**Calculated band gaps for crystals that contain lithium**

For this comparison I took 10 crystals that contain lithium and calculated their band gaps with GLLB-SC, using GPAW 26.7.0. The atomic positions and cells had been relaxed with PBE before I ran these calculations. Unlike the other values, the mean atomic mass comes straight from the chemical formula.

```
crystal              band gap (eV)  mean atomic mass (u)
LiYO2 (P2_1/c)                7.65                  32.0
LiBr (NiAs type)              8.26                  43.4
LiCl (rock salt)             10.38                  21.2
LiGeBO4 (I-4)                 7.56                  22.1
Li2HfWO6 (R3)                 5.22                  47.2
Li2S (antifluorite)           6.03                  15.3
LiO (P6_3/mmc)                4.21                  11.5
LiNbO3 (R3m)                  5.08                  29.6
CaLiAlF6 (P312)              13.51                  20.9
LiTaO3 (Cmcm)                 6.21                  47.2
```

The band gaps range from 4.21 eV for LiO up to 13.51 eV for CaLiAlF6. I looked for a link between the mean atomic mass and the band gap in these crystals and did not find a clear one.